Here we have 10 crystals that contain silicon, and the table gives their densities of states near the Fermi level as we calculate them with optB88-vdW in VASP. We don't relax the structures in these runs. That step uses PBE, a different method, and happens first. The mean atomic mass in the table doesn't come from the calculations. We get it straight from the formula.

```
crystal,mean atomic mass (u),DOS within 0.2 eV of the Fermi level (states/eV per atom)
Nb2SiC (P4/mmm),56.48,0.53
MgCu2SiS4 (P-3m1),38.47,0.43
HfNiSi2 (Pmma),73.34,0.43
CuSiO3 (Pmn2_1),27.93,0.36
TiSi (Pnma),37.98,0.32
HfTiSi2 (Pmc2_1),70.63,0.29
TiSi2 (Cmcm),34.68,0.27
TaW2Si6 (C222),79.68,0.26
Pt2SiGe (Pmn2_1),122.72,0.25
Si2GeC (Pmn2_1),35.20,0.18
```

In this table, mean atomic mass and density of states near the Fermi level don't track each other in any clear way. Of all these crystals, Si2GeC shows the lowest density of states near the Fermi level at 0.18 states/eV per atom, while Nb2SiC reaches 0.53 states/eV per atom, the highest density of states near the Fermi level here.